The table lists 9 crystals that contain aluminium together with their mean nearest-neighbour distance and density, as calculated with MACE-MPA-0 in MACE. The mean atomic mass is not a calculated result. It follows directly from the formula.

| crystal | structure | mean nearest-neighbour distance (Å) | density (g/cm³) | mean atomic mass (u) |
|---|---|---|---|---|
| Al4Co2RhRu | Pmm2 | 2.5028 | 7.06 | 54 |
| Nb2Al | P6_3/mmc | 2.7037 | 6.88 | 71 |
| Al2Pb | CdI2 type | 2.9275 | 6.33 | 87 |
| TmAl2 | cubic Laves | 2.9170 | 6.24 | 74 |
| TaAl5 | P6_322 | 2.7690 | 5.56 | 53 |
| AlGa2In2As5 | R3m | 2.5180 | 4.93 | 77 |
| Ba2Al3GaO8 | P3 | 1.9341 | 4.16 | 40 |
| VAlO4 | P-42_1m | 1.8186 | 3.97 | 24 |
| Al2InF9 | P4/mmm | 1.8803 | 3.23 | 28 |

Al2Pb comes out on top for mean nearest-neighbour distance with 2.9275 Å, while VAlO4 sits at the bottom with 1.8186 Å. On the whole, the mean nearest-neighbour distance follows the mean atomic mass upward, although some crystals may not fit the trend. AlGa2In2As5 and TaAl5 go against this. The mean atomic mass of AlGa2In2As5 is higher (77 u versus 53 u), but its mean nearest-neighbour distance, 2.5180 Å, is smaller than the 2.7690 Å of TaAl5.